## Minimum direct gap and mean nearest-neighbour distance for a set of crystals of space group P3m1

The table lists the minimum direct gap and mean nearest-neighbour distance of 17 crystals of space group P3m1, calculated with PBEsol in VASP 6.6.1.

| crystal | minimum direct gap (eV) | mean nearest-neighbour distance (Å) |
|---|---|---|
| HgPbTe2 | 0.5 | 2.887 |
| MgCd5Se4S2 | 0.8 | 2.573 |
| Mg4Te3Se | 1.9 | 2.700 |
| Hf2SiGeO8 | 3.8 | 1.759 |
| MgZn2S3 | 2.3 | 2.337 |
| Zn2BeS3 | 2.7 | 2.205 |
| GaBSbP | 0.8 | 2.148 |
| Sc2AlGaSb4 | 0.6 | 2.708 |
| Lu2YSc3O9 | 3.8 | 2.165 |
| Cd3SnTeSe3 | 0.6 | 2.705 |
| AlIn2As2P | 0.5 | 2.505 |
| CaZn2SeS2 | 1.6 | 2.388 |
| ScAlIn2As4 | 0.5 | 2.563 |
| MgPbSe2 | 1.5 | 2.660 |
| Hg2Pb4SeS5 | 0.3 | 2.699 |
| Zn5CdS6 | 1.6 | 2.332 |
| LuYSc2O6 | 4.1 | 2.145 |

Crystals with a larger mean nearest-neighbour distance tend to have a smaller minimum direct gap. Mg4Te3Se and AlIn2As2P go against this tendency. The mean nearest-neighbour distance of Mg4Te3Se is larger (2.700 Å against 2.505 Å), while its minimum direct gap is larger: 1.9 eV against 0.5 eV. Among these crystals, the mean nearest-neighbour distance is largest for HgPbTe2 and smallest for Hf2SiGeO8, at 2.887 Å and 1.759 Å respectively. GaBSbP and LuYSc2O6 have nearly the same mean nearest-neighbour distance (2.148 Å and 2.145 Å) but clearly different values of the minimum direct gap: 0.8 eV and 4.1 eV.

Calculations of this kind do not show whether all of these crystals can be made, and some of them exist only on paper.